# Calculated ionisation energy and minimum direct gap of films that contain gallium

This table summarises the ionisation energy and minimum direct gap of 9 films that contain gallium. Each value comes from an r2SCAN calculation run in the unnamed code.

| crystal | crystal structure | film | ionisation energy (eV) | minimum direct gap (eV) |
|---|---|---|---|---|
| Al3GaO6(11-20) | R-3 | 7.3 Å | 8.046 | 3.88 |
| NbGaO4(001) | P2/c | 9.9 Å | 7.211 | 3.05 |
| SrAlGaSe4(101) | P4/nbm | 12.0 Å | 5.998 | 2.34 |
| Ga4BSb2As3(11-20) | R3m | 4.0 Å | 5.302 | 1.75 |
| Ga2PN(11-20) | P3m1 | 5.3 Å | 5.604 | 1.57 |
| Ga3As2P(100) | Imm2 | 5.9 Å | 5.381 | 1.08 |
| YGaIn2N4(010) | Cm | 8.9 Å | 4.496 | 0.92 |
| GaInSb2(11-20) | R3m | 11.4 Å | 4.729 | 0.74 |
| Al2Ga3Sb4As(100) | Imm2 | 6.4 Å | 4.931 | 0.49 |

In terms of minimum direct gap, the extremes are Al3GaO6(11-20) (3.88 eV) and Al2Ga3Sb4As(100) (0.49 eV). As a rule, though not in every case, the ionisation energy is higher where the minimum direct gap is larger. Compare YGaIn2N4(010) with Al2Ga3Sb4As(100): the former has the larger minimum direct gap, at 0.92 eV against 0.49 eV, but its ionisation energy of 4.496 eV is lower than the 4.931 eV of Al2Ga3Sb4As(100). Averaged over the 3 crystals that contain antimony, the minimum direct gap is 0.99 eV. The remaining crystals average 2.14 eV.